The following table contains bulk modulus, Young's modulus and Poisson's ratio for 14 crystals that contain tin. The values were calculated with the unnamed plane-wave code at the PBEsol level. It cannot be concluded from calculations of this kind that all of these crystals can be made. Some exist only on paper.

| crystal | structure | bulk modulus (GPa) | Young's modulus (GPa) | Poisson's ratio |
|---|---|---|---|---|
| Si2SnC | P31m | 110.68 | 171.82 | 0.24 |
| Si3Ge4Sn | P-43m | 71.84 | 117.60 | 0.23 |
| Hg2GeSnAs4 | I-4 | 58.05 | 68.00 | 0.30 |
| SnTeS | F-43m | 35.07 | 21.45 | 0.40 |
| MgAg2SnTe3S | Cc | 42.43 | 35.11 | 0.36 |
| CdSn5S6 | C2/m | 59.32 | 67.15 | 0.31 |
| SnPbSeS | R3m | 57.15 | 81.27 | 0.26 |
| Ge2SnPbSe4 | P4/mmm | 58.52 | 92.06 | 0.24 |
| Ge3Sn | P-4m2 | 58.43 | 89.59 | 0.24 |
| Ni3Sn2Te2 | R-3m | 79.99 | 92.88 | 0.31 |
| SiSn | P2_1 | 37.46 | 65.49 | 0.21 |
| CsSnBr3 | cubic perovskite | 22.50 | 24.66 | 0.32 |
| SiGe2Sn | P-4m2 | 64.14 | 100.96 | 0.24 |
| Rh7Sn | Fm-3m | 264.02 | 348.71 | 0.28 |

The highest Young's modulus in the table is found for Rh7Sn (348.71 GPa), the lowest for SnTeS (21.45 GPa). The bulk modulus is mostly higher where the Young's modulus is higher. An exception is formed by SnPbSeS and CdSn5S6: the Young's modulus of SnPbSeS (81.27 GPa) is higher than that of CdSn5S6 (67.15 GPa), yet its bulk modulus (57.15 GPa) is lower than that of CdSn5S6 (59.32 GPa).